The following 9 crystals of three elements are listed with their volume per atom, band gap and density, as calculated with AM05 in the program VASP 6.6.1. The mean atomic mass requires no calculation beyond the formula, so it is not a computed result.

| crystal | structure | volume per atom (Å³) | mean atomic mass (u) | band gap (eV) | density (g/cm³) |
|---|---|---|---|---|---|
| BNO4 | I-4 | 8.1 | 15 | 6.5 | 3.021 |
| Li18SbAs5 | P-62m | 16.6 | 26 | 0.5 | 2.593 |
| ZrTi5O6 | P-62m | 10.4 | 36 | 0.0 | 5.650 |
| HfTi3O8 | C2/m | 10.9 | 38 | 1.9 | 5.723 |
| Si10GeSn | Cm | 21.3 | 39 | 0.4 | 3.062 |
| MgNi3C | Pm-3m | 10.7 | 42 | 0.0 | 6.578 |
| GaAl3As4 | P-43m | 23.0 | 56 | 1.1 | 4.071 |
| InTlN2 | Cm | 16.5 | 87 | 0.0 | 8.757 |
| LaIrGe | I4_1md | 22.1 | 135 | 0.0 | 10.109 |

Grouping the table shows a mean band gap of 2.8 eV among the 3 crystals that contain oxygen and of 0.3 eV among the remainder. Crystals with a larger band gap tend to have a lower density. One counterexample is HfTi3O8, whose band gap of 1.9 eV is larger than that of Si10GeSn (0.4 eV), although its density, 5.723 g/cm³, is higher than the 3.062 g/cm³ of Si10GeSn.